## Calculated net spin moment per atom, mean nearest-neighbour distance and density of crystals that contain titanium

For 9 crystals that contain titanium, net spin moment per atom, mean nearest-neighbour distance and density were calculated with PBEsol, using Quantum ESPRESSO. The mean atomic mass follows directly from the composition and was not calculated.

```
crystal    structure  mean atomic mass (u)  net moment per atom (μB)  mean nearest-neighbour distance (Å)  density (g/cm³)
TiCrCN           R3m                    31                     0.387                                 2.05             5.83
ZrTi2VS8        P2/m                    41                     0.069                                 2.38             3.72
TiNbVWO8        Pmmm                    42                     0.195                                 1.96             6.51
TiNi4PbO8      F-43m                    44                     0.548                                 1.95             6.75
Sr2TiReO6      Fm-3m                    51                     0.023                                 2.11             7.03
NaTiIN           R3m                    53                     0.216                                 2.42             4.94
TiNi2Cu          R3m                    57                     0.154                                 2.49             8.01
TiTaPb2O6     P4/mmm                    74                     0.062                                 2.13             9.68
TiCrSb2        P-3m1                    86                     0.484                                 2.71             7.03
```

A higher mean atomic mass is mostly found in crystals whose mean nearest-neighbour distance is larger. An exception: TiCrCN has a larger mean nearest-neighbour distance than TiNi4PbO8 (2.05 Å against 1.95 Å), while its mean atomic mass is lower (31 u against 44 u). ZrTi2VS8 is also an exception. Its mean nearest-neighbour distance is larger than that of Sr2TiReO6 (2.38 Å against 2.11 Å), yet its mean atomic mass is lower (41 u against 51 u). The largest mean nearest-neighbour distance belongs to TiCrSb2 (2.71 Å), the smallest to TiNi4PbO8 (1.95 Å).